Table of minimum direct gap, mean nearest-neighbour distance and density for crystals of two elements

Using the unnamed code with r2SCAN+D4, we computed the minimum direct gap, mean nearest-neighbour distance and density of 9 crystals of two elements. The results are listed in the table. The mean atomic mass in the table was not a result of the calculations but followed directly from the formula of each crystal.

<table>
<tr><th>crystal</th><th>structure</th><th>minimum direct gap (eV)</th><th>mean nearest-neighbour distance (Å)</th><th>density (g/cm³)</th><th>mean atomic mass (u)</th></tr>
<tr><td>CaF2</td><td>fluorite</td><td>8.3</td><td>2.3508</td><td>3.2</td><td>26.0</td></tr>
<tr><td>MgF2</td><td>rutile</td><td>8.1</td><td>1.9749</td><td>3.2</td><td>20.8</td></tr>
<tr><td>AuBr</td><td>P4_2/ncm</td><td>1.9</td><td>2.4754</td><td>8.2</td><td>138.4</td></tr>
<tr><td>In2O3</td><td>R-3c</td><td>1.9</td><td>2.1249</td><td>7.3</td><td>55.5</td></tr>
<tr><td>InSe</td><td>C2/m</td><td>1.7</td><td>2.6799</td><td>5.9</td><td>96.9</td></tr>
<tr><td>As2S3</td><td>C2/m</td><td>1.2</td><td>2.3090</td><td>3.7</td><td>49.2</td></tr>
<tr><td>CdSe</td><td>P6_3mc</td><td>1.1</td><td>2.6458</td><td>5.6</td><td>95.7</td></tr>
<tr><td>InSe</td><td>R3m</td><td>0.8</td><td>2.6460</td><td>5.4</td><td>96.9</td></tr>
<tr><td>As2Te3</td><td>C2/m</td><td>0.7</td><td>2.7022</td><td>6.0</td><td>106.5</td></tr>
</table>

Of all the crystals in the table, CaF2 had the largest minimum direct gap (8.3 eV), and As2Te3 had the smallest minimum direct gap (0.7 eV). I found that a larger minimum direct gap usually went together with a smaller mean nearest-neighbour distance.

CaF2 and In2O3 went against this. With 8.3 eV, CaF2 had a larger minimum direct gap than In2O3, which had 1.9 eV. Even so, the mean nearest-neighbour distance of CaF2, 2.3508 Å, was larger than that of In2O3, 2.1249 Å. AuBr and As2S3 likewise went against the tendency. In our results AuBr showed the larger minimum direct gap (1.9 eV versus 1.2 eV) together with a larger mean nearest-neighbour distance (2.4754 Å versus 2.3090 Å).